Calculated mean nearest-neighbour distance, density of states near the Fermi level and lattice parameter b of crystals of space group Cm that contain titanium

Listed here are 9 crystals of space group Cm that contain titanium together with their mean nearest-neighbour distance, density of states near the Fermi level and lattice parameter b, each value having been calculated at the PBEsol level in the unnamed plane-wave code.

| crystal | mean nearest-neighbour distance (Å) | DOS within 0.2 eV of the Fermi level (states/eV per atom) | b (Å) |
|---|---|---|---|
| Ti3NbCN3 | 2.1092 | 0.4 | 3.019 |
| TiSi3C4 | 1.7788 | 0.2 | 2.718 |
| TiW2Si3Ge3 | 2.6183 | 0.3 | 3.259 |
| Ti3CrCN3 | 2.0519 | 0.3 | 2.981 |
| TiNi2Pt2Mo | 2.6213 | 0.7 | 2.733 |
| Ti4SiGe3 | 2.5627 | 0.8 | 3.435 |
| HfTi | 2.9314 | 1.0 | 3.058 |
| TiTaN2 | 1.9775 | 0.6 | 3.142 |
| Zr2Ti3 | 2.8752 | 1.2 | 3.044 |

A higher density of states near the Fermi level is usually accompanied by a larger mean nearest-neighbour distance in this table. An exception is TiTaN2 compared with TiW2Si3Ge3. Its density of states near the Fermi level is higher: 0.6 states/eV per atom versus 0.3 states/eV per atom. Its mean nearest-neighbour distance is smaller: 1.9775 Å versus 2.6183 Å. Those 3 crystals in the table that contain carbon average 0.3 states/eV per atom in density of states near the Fermi level, while the others average 0.8 states/eV per atom. At the upper end of the range of densities of states near the Fermi level stands Zr2Ti3 with 1.2 states/eV per atom, and at the lower end TiSi3C4 with 0.2 states/eV per atom.